Crystals that contain phosphorus: mean nearest-neighbour distance and density

The table lists mean nearest-neighbour distance and density for 17 crystals that contain phosphorus, calculated with CHGNet 0.3.0 in the chgnet package. Mean atomic mass is fixed by the formula and is not a calculated quantity.

```
crystal,structure,mean nearest-neighbour distance (Å),density (g/cm³),mean atomic mass (u)
ErP,rock salt,2.8056,7.45,99
InP,rock salt,2.7685,5.70,73
GaP,rock salt,2.5788,4.88,50
Ga4Bi3P,P-43m,2.5306,6.64,117
ZrHfW2P4,Pmm2,2.5149,9.71,95
Ga3In2As3P2,Imm2,2.4687,4.90,73
Ga4As3P,P-43m,2.4160,4.85,67
WP2,C2/m,2.3885,9.12,82
AlGa2P3,Cm,2.3793,3.44,43
RuP2,Pnnm,2.2679,6.00,54
Al5As2P2N,R3m,2.2618,3.07,36
FeP,Pnma,2.1742,6.35,43
Ga4P3N,P-43m,2.1673,4.37,48
Ga2PN,P3m1,2.1001,4.72,46
InPO4,Cmcm,1.6408,4.59,35
AlPO4,P3_221,1.5731,2.42,20
AlPO4,P3_121,1.5731,2.42,20
```

Although GaP and Ga4Bi3P are nearly equal in mean nearest-neighbour distance, at 2.5788 Å and 2.5306 Å, their mean atomic mass differs clearly, at 50 u and 117 u. The table shows a tendency toward a higher mean atomic mass in crystals with a larger mean nearest-neighbour distance. Against the tendency: mean nearest-neighbour distance 2.5788 Å for GaP and 2.3885 Å for WP2, mean atomic mass 50 u and 82 u. The mean atomic mass of GaP is thus lower despite its larger mean nearest-neighbour distance.